The table below lists the shear modulus, maximum zone-centre phonon frequency without LO shift and volume per atom of 12 crystals of three elements, all calculated with PET-OMat-S+D3(BJ) in UPET 0.3.1.

```
crystal                shear modulus (GPa)  max. phonon at Γ, no LO shift (cm⁻¹)  volume per atom (Å³)
CsMgSb (P4/nmm)                         12                                253.56                 35.23
CdPbAs2 (I-42d)                         13                                198.56                 29.90
Al6Se5S (Cm)                            17                                461.09                 23.99
In2Se2S (P-3m1)                         18                                220.51                 24.39
ZnHg2S3 (I-4m2)                         19                                286.13                 23.58
Al2SeS (P6_3mc)                         19                                474.16                 22.95
BiSbSe3 (R3m)                           19                                196.31                 27.37
VSnS4 (P3m1)                            20                                381.51                 19.95
Lu2ZnS4 (spinel)                        31                                358.91                 22.00
ZrPtSi (half-Heusler)                   66                                270.05                 18.61
Y2InN3 (P-3m1)                          95                                560.93                 13.79
YSc4N5 (C2/m)                          149                                617.61                 11.87
```

The shear modulus ranges from 12 GPa for CsMgSb to 149 GPa for YSc4N5. Compare the volume per atom with the shear modulus: where the first is larger, the second is usually lower.

BiSbSe3 and Al6Se5S go against this. The volume per atom is larger for BiSbSe3 (27.37 Å³) than for Al6Se5S (23.99 Å³), whereas the shear modulus of BiSbSe3, 19 GPa, is higher than that of Al6Se5S, 17 GPa. Among the crystals that contain sulfur, 6 in number, the shear modulus averages 21 GPa. The other crystals average 59 GPa.